This entry records the volume per atom, minimum direct gap and formation energy of 11 crystals that contain tungsten. The values came from PBEsol calculations run in VASP 6.6.1.

```
crystal     structure  volume per atom (Å³)  minimum direct gap (eV)  formation energy (eV/atom)
Ca2ZnWO6         I4/m                  11.7                    2.973                      -2.519
WGeO5            Pmm2                  12.2                    0.532                      -1.738
Cu2WO4         spinel                  11.3                    0.743                      -1.227
WO3              Cmcm                  14.0                    1.244                      -2.210
GaCuW2O8         C2/c                  10.7                    0.858                      -1.913
WSn2O5           C2/m                  16.5                    2.552                      -1.726
Sr2ZnWO6        Fm-3m                  12.5                    3.090                      -2.541
MgCdWGeO6          R3                  12.3                    1.724                      -1.884
WMoS6            P2_1                  24.5                    1.092                      -0.356
Sr2CaWO6       P2_1/c                  13.8                    3.182                      -2.910
BaSr2TiWO8        R3m                  15.5                    3.537                      -2.880
```

In most cases, a crystal with a higher formation energy showed a smaller minimum direct gap. Against this tendency, the minimum direct gap of WSn2O5 (2.552 eV) was larger than that of GaCuW2O8 (0.858 eV), even though WSn2O5 had the higher formation energy (-1.726 eV/atom against -1.913 eV/atom). WMoS6 and WGeO5 also went against the trend. WMoS6 had the higher formation energy of the two (-0.356 eV/atom against -1.738 eV/atom), but its minimum direct gap was larger, at 1.092 eV against 0.532 eV for WGeO5. The minimum direct gap was largest for BaSr2TiWO8 (3.537 eV) and smallest for WGeO5 (0.532 eV). These calculations did not show whether all of these crystals can be made. Some of them exist only on paper.